We report the maximum shift of a host atom and gap between filled and empty levels of 6 fluorine interstitials in crystals that contain germanium. All values were computed with PBE in GPAW.

```
crystal	crystal structure	defect	max. shift of a host atom (Å)	gap between filled and empty levels (eV)
Ge	R-3m	F interstitial, +2% biaxial strain in the (111) plane, cell of 33 atoms	0.060	0.000
Ge3N4	I-43d	F interstitial, cell of 29 atoms	0.255	0.000
SiGe7	P3m1	F interstitial, cell of 33 atoms	0.015	0.000
GeC3	P-4m2	F interstitial, cell of 33 atoms	1.757	0.016
SiGeO4	C222_1	F interstitial, cell of 25 atoms	0.481	0.409
GeSnO4	Cmmm	F interstitial, cell of 25 atoms	0.917	1.029
```

Crystals with a larger maximum shift of a host atom tend to have a larger gap between filled and empty levels. The trend is not strict. An exception appears for the F interstitial in GeC3 and the F interstitial in SiGeO4. Their maximum shifts of a host atom are 1.757 Å and 0.481 Å, so the maximum shift of a host atom of the F interstitial in GeC3 is larger. Their gaps between filled and empty levels are 0.016 eV and 0.409 eV, so the gap between filled and empty levels of the F interstitial in GeC3 is smaller. At 1.757 Å, the F interstitial in GeC3 shows the largest maximum shift of a host atom of the set. The F interstitial in SiGe7 shows the smallest, with 0.015 Å.